Net spin moment per atom, density of states near the Fermi level and degree of spin polarisation near the Fermi level of crystals of space group Imma

Below are 8 crystals of space group Imma. The net spin moment per atom, density of states near the Fermi level and degree of spin polarisation near the Fermi level in the table come from PBE calculations run in VASP. The mean atomic mass column needs no calculation, since it is fixed by the formula.

```json
[
  {"crystal": "LaMnFe", "net moment per atom (μB)": 1.4, "mean atomic mass (u)": 83, "DOS within 0.2 eV of the Fermi level (states/eV per atom)": 1.1, "degree of spin polarisation (%)": 28},
  {"crystal": "ScFeRh", "net moment per atom (μB)": 0.7, "mean atomic mass (u)": 68, "DOS within 0.2 eV of the Fermi level (states/eV per atom)": 0.8, "degree of spin polarisation (%)": 3},
  {"crystal": "ScCoPd", "net moment per atom (μB)": 0.3, "mean atomic mass (u)": 70, "DOS within 0.2 eV of the Fermi level (states/eV per atom)": 0.9, "degree of spin polarisation (%)": 34},
  {"crystal": "GdFePt", "net moment per atom (μB)": 3.1, "mean atomic mass (u)": 136, "DOS within 0.2 eV of the Fermi level (states/eV per atom)": 0.8, "degree of spin polarisation (%)": 50},
  {"crystal": "LuFePt", "net moment per atom (μB)": 0.8, "mean atomic mass (u)": 142, "DOS within 0.2 eV of the Fermi level (states/eV per atom)": 0.7, "degree of spin polarisation (%)": 37},
  {"crystal": "LaCoO3", "net moment per atom (μB)": 0.3, "mean atomic mass (u)": 49, "DOS within 0.2 eV of the Fermi level (states/eV per atom)": 0.7, "degree of spin polarisation (%)": 68},
  {"crystal": "NbVMn", "net moment per atom (μB)": 0.2, "mean atomic mass (u)": 66, "DOS within 0.2 eV of the Fermi level (states/eV per atom)": 1.0, "degree of spin polarisation (%)": 25},
  {"crystal": "ZrFePd", "net moment per atom (μB)": 0.5, "mean atomic mass (u)": 84, "DOS within 0.2 eV of the Fermi level (states/eV per atom)": 1.1, "degree of spin polarisation (%)": 40}
]
```

There is a tendency for the mean atomic mass to be higher where the net spin moment per atom is larger. The trend breaks for LaMnFe and LuFePt. Although LaMnFe has the larger net spin moment per atom of the two (1.4 μB and 0.8 μB), its mean atomic mass is lower, at 83 u against 142 u.